# Calculated minimum optical phonon frequency and longitudinal speed of sound: crystals that contain yttrium

The following 10 crystals that contain yttrium are listed with their minimum optical phonon frequency and longitudinal speed of sound, as calculated in the unnamed code with HSE06.

```
crystal  structure  min. optical phonon at Γ (cm⁻¹)  longitudinal speed of sound (km/s)
La3YO        Pm-3m                             95.2                               3.815
Y3Zn2Ag     P4/mmm                             75.1                               4.288
Y3Zn2Pd     P4/mmm                             71.3                               4.332
Y3InO        Pm-3m                            113.6                               4.976
Y3GaO        Pm-3m                            105.2                               5.263
Y3MgO        Pm-3m                            131.7                               5.629
Y3MgN        Pm-3m                            115.0                               5.692
Y3AlO        Pm-3m                            155.5                               5.698
Y3ZnN        Pm-3m                             96.0                               5.737
Y2O3         P-3m1                            140.8                               6.250
```

The minimum optical phonon frequency of Y3AlO, 155.5 cm⁻¹, is the highest in the table. That of Y3Zn2Pd, 71.3 cm⁻¹, is the lowest. The table shows a tendency toward a higher longitudinal speed of sound in crystals with a higher minimum optical phonon frequency. Y3MgO and Y3ZnN depart from this. The minimum optical phonon frequency of Y3MgO is higher (131.7 cm⁻¹ against 96.0 cm⁻¹), but its longitudinal speed of sound is lower (5.629 km/s against 5.737 km/s). The 3 crystals that contain zinc have a mean minimum optical phonon frequency of 80.8 cm⁻¹, the others one of 122.4 cm⁻¹. With only one element changing down its group, the minimum optical phonon frequency does not move monotonically (Y3AlO 155.5 cm⁻¹, Y3GaO 105.2 cm⁻¹, Y3InO 113.6 cm⁻¹).